In the table that follows, 6 crystals that contain phosphorus are listed together with their band gaps. These values were not measured but calculated, with PW91 in GPAW 26.7.0. Before these calculations, the structures had been relaxed with a different method, PBEsol. The mean atomic mass was derived from the formula of each crystal rather than from the calculations.

```
crystal     structure  band gap (eV)  mean atomic mass (u)
ZnP2         P4_12_12          1.409                    42
Al2In2SbP3       Cmm2          0.433                    62
AlGaSbP          Pmm2          0.310                    62
TaP            I4_1md          0.000                   106
In4PN3           P3m1          0.000                    67
TaNbP2             Pc          0.000                    84
```

As a tendency, the mean atomic mass decreased across the table as the band gap increased.